**Computed density of states near the Fermi level and degree of spin polarisation near the Fermi level for crystals of space group R-3m that contain nickel**

The table below holds the density of states near the Fermi level and degree of spin polarisation near the Fermi level of 11 crystals of space group R-3m that contain nickel, obtained from r2SCAN calculations performed in the unnamed code. Before the calculations, each crystal structure was relaxed with PBEsol.

```
crystal   DOS within 0.2 eV of the Fermi level (states/eV per atom)  degree of spin polarisation (%)
Ni6Pt                                                         1.096                            73.88
MnCoNi6                                                       1.073                            73.20
CoNi6Pt                                                       1.004                            70.76
Co2Ni2Ag                                                      1.000                            73.55
Fe2Ni5                                                        0.962                            71.50
FeNi                                                          0.828                            67.30
CoNiW4                                                        0.823                             4.88
Fe2Ni2Pt                                                      0.811                            64.85
Fe2CoNi2                                                      0.801                            67.25
NiPd                                                          0.580                            50.32
CoNiCu4                                                       0.477                            10.14
```

Crystals with a higher degree of spin polarisation near the Fermi level tend to have a higher density of states near the Fermi level as well. The trend does not hold for Fe2CoNi2 and CoNiW4. Although the degree of spin polarisation near the Fermi level of Fe2CoNi2 is higher (67.25 % versus 4.88 %), its density of states near the Fermi level, 0.801 states/eV per atom, is lower than that of CoNiW4, 0.823 states/eV per atom.